Below are the band gaps for 11 crystals of 5 elements, calculated with LAK as implemented in VASP 6.6.1. The geometries used here come from an earlier relaxation with PBE. The mean atomic mass given in the table is derived from the formula alone.

<table>
<tr><th>crystal</th><th>structure</th><th>mean atomic mass (u)</th><th>band gap (eV)</th></tr>
<tr><td>NaLiTaNbO6</td><td>C2</td><td>39.98</td><td>4.383</td></tr>
<tr><td>Hg2Sn2TeSeS2</td><td>Pmm2</td><td>113.66</td><td>0.000</td></tr>
<tr><td>TiNiWMoGe8</td><td>Pm</td><td>80.62</td><td>0.000</td></tr>
<tr><td>Mg2Zn2SiGeO8</td><td>Imm2</td><td>29.15</td><td>3.256</td></tr>
<tr><td>AlFeBiAsO6</td><td>R3</td><td>46.27</td><td>1.700</td></tr>
<tr><td>Al4Co2NiCuRu4</td><td>C2/m</td><td>62.69</td><td>0.000</td></tr>
<tr><td>BaSrMgWO6</td><td>F-43m</td><td>52.91</td><td>3.391</td></tr>
<tr><td>KNaTaNbO6</td><td>F-43m</td><td>43.19</td><td>2.408</td></tr>
<tr><td>SrNdTaZnO6</td><td>F-43m</td><td>57.42</td><td>0.000</td></tr>
<tr><td>Ba2SrHf2TiO9</td><td>Cmmm</td><td>60.74</td><td>3.006</td></tr>
<tr><td>K3NaTa2Nb2O12</td><td>P-4m2</td><td>44.00</td><td>2.387</td></tr>
</table>

Crystals with a larger band gap tend to have a lower mean atomic mass, though the trend is not strict. One pair that goes against the trend is BaSrMgWO6 and KNaTaNbO6. The band gap is 3.391 eV for BaSrMgWO6 and 2.408 eV for KNaTaNbO6, while the mean atomic mass is 52.91 u and 43.19 u, so the mean atomic mass of BaSrMgWO6 is higher despite its larger band gap. Averaged over the 8 entries that contain oxygen, the band gap is 2.566 eV, while the remaining crystals average 0.000 eV.

Calculations like these do not tell us whether all of these crystals can actually be made, and some of them exist only on paper.